**Computed product of resistivity and mean free path and lattice parameter c across crystals of the CdI2 type**

For each of 8 crystals of the CdI2 type, the table gives the product of resistivity and mean free path and lattice parameter c as calculated with PBEsol in SIESTA.

```
crystal  resistivity × mean free path (×10⁻¹⁶ Ω m²)  c (Å)
Ta2C                                           22.7  4.921
Li2F                                           20.4  5.034
PdTe2                                          12.5  5.117
PtTe2                                          15.6  5.184
NiTe2                                          12.4  5.234
AsTe2                                           7.3  5.424
Ag2F                                           22.8  5.700
Na2F                                           28.4  5.884
```

Na2F has the largest lattice parameter c (5.884 Å), while Ta2C has the smallest lattice parameter c (4.921 Å). No clear link between the product of resistivity and mean free path and the lattice parameter c appears in these data.